### The volume per atom, density, maximum atomic spin moment and formation energy of crystals of space group Cm from calculation

The table lists the volume per atom, density, maximum atomic spin moment and formation energy of 6 crystals of space group Cm, calculated with PBE in VASP 6.6.1.

```
crystal	volume per atom (Å³)	density (g/cm³)	max. spin moment of an atom (μB)	formation energy (eV/atom)
MnZnCd2Se4	27.1	5.06	4.291	-0.576
NaLiTiCoO4	10.2	4.10	2.541	-2.036
Cd2FeAgTe4	32.9	5.67	3.233	-0.158
FeCoPd2	13.6	9.98	2.995	-0.013
MnGeSb2TeSe4	27.1	5.54	4.238	-0.201
Ni5Cu	11.1	8.92	0.595	0.041
```

- Crystals with a higher formation energy mostly showed a higher density as well.
- One deviation concerned Ni5Cu and FeCoPd2. Although Ni5Cu had the higher formation energy, with 0.041 eV/atom against −0.013 eV/atom, its density (8.92 g/cm³) was lower than that of FeCoPd2 (9.98 g/cm³).
- The extremes of the density were 9.98 g/cm³ for FeCoPd2 and 4.10 g/cm³ for NaLiTiCoO4.